### Table of density of states near the Fermi level and work function for films with (110) faces

In this experiment 9 films with (110) faces were calculated with PBEsol in SIESTA, and their density of states near the Fermi level and work function are set out below. No relaxation was performed at this stage. The structures had already been relaxed with PBE.

```
crystal        crystal structure    film  DOS within 0.2 eV of the Fermi level (states/eV per atom)  work function (eV)
AlFe(110)              CsCl type   4.1 Å                                                        0.9                4.29
Al2NiCu(110)              P4/mmm   4.1 Å                                                        0.4                4.49
HfTiN2(110)               P4/mmm   8.8 Å                                                        0.5                2.29
Ti2AlCu(110)                Pmmm   9.3 Å                                                        1.2                4.09
Fe3Pd2Pt(110)             P4/mmm   3.8 Å                                                        1.0                4.61
Nb(110)                      bcc   7.0 Å                                                        1.4                4.28
WSi2(110)                 I4/mmm  11.4 Å                                                        0.5                4.31
CsNaAu2(110)              P4/mmm   8.3 Å                                                        0.1                2.96
ScRu(110)              CsCl type  11.3 Å                                                        0.9                3.76
```

The highest density of states near the Fermi level belongs to Nb(110) (1.4 states/eV per atom) and the lowest to CsNaAu2(110) (0.1 states/eV per atom). No clear relation between the work function and the density of states near the Fermi level appears in this table.